## Sheets that contain oxygen: calculated energy above the bulk and layer spacing

The table lists the energy above the bulk and layer spacing of 9 sheets that contain oxygen, as calculated with SevenNet-0+D3(BJ) in SevenNet.

| crystal | form | energy above the bulk (J/m²) | layer spacing (Å) |
|---|---|---|---|
| AlHO2 | 3 layers | 1.19 | 5.95 |
| CaCdH4O4 | 3 layers | 0.42 | 4.68 |
| H3OF | 2 layers | 0.23 | 3.15 |
| MgSn3O4 | 2 layers | 0.40 | 4.63 |
| MgH2O2 | 3 layers | 0.51 | 4.71 |
| CaH2O2 | 3 layers | 0.49 | 4.73 |
| Mg2H2O3 | 2 layers | 0.41 | 7.38 |
| Ge2CO2 | 5 layers | 0.50 | 6.05 |
| LaYI2O2 | 2 layers | 0.36 | 8.79 |

No clear relation between the layer spacing and the energy above the bulk is seen in this table.